**Calculated degree of spin polarisation near the Fermi level, density and maximum atomic spin moment for crystals that contain platinum**

This entry collects degree of spin polarisation near the Fermi level, density and maximum atomic spin moment of 12 crystals that contain platinum, each obtained with PBE in GPAW.

```
crystal     structure  degree of spin polarisation (%)  density (g/cm³)  max. spin moment of an atom (μB)
CoNi2Pt          C2/m                             72.4            12.54                              1.79
Co2PdPt          Cmmm                             70.2            12.96                              1.93
CoNiPt           I4mm                             66.7            13.64                              1.88
CoPdPt           P3m1                             66.0            14.02                              2.02
Fe2Co2NiPt       P4mm                             57.3            10.95                              2.83
Mn2ZnPt          P4mm                             54.8            10.87                              3.08
NiCu2Pt          P3m1                             54.6            12.19                              0.54
Fe3Pd2Pt       P4/mmm                             53.8            11.41                              2.94
NiCu2Pt         F-43m                             37.4            12.32                              0.30
Co2Cu4PtRu       P4mm                             28.2            11.10                              1.73
TiAlCoPt         Pmmm                             26.7             9.66                              0.91
MnFe6Pt        P4/mmm                             18.6             9.77                              2.56
```

The density of CoPdPt, 14.02 g/cm³, is the highest density listed, while that of TiAlCoPt, 9.66 g/cm³, is the lowest density. As a rule, though not strictly, degrees of spin polarisation near the Fermi level and densities rise together in this table. The tendency does not hold for Fe2Co2NiPt and NiCu2Pt (F-43m). With a higher degree of spin polarisation near the Fermi level (57.3 % against 37.4 %), Fe2Co2NiPt still has a lower density (10.95 g/cm³ against 12.32 g/cm³).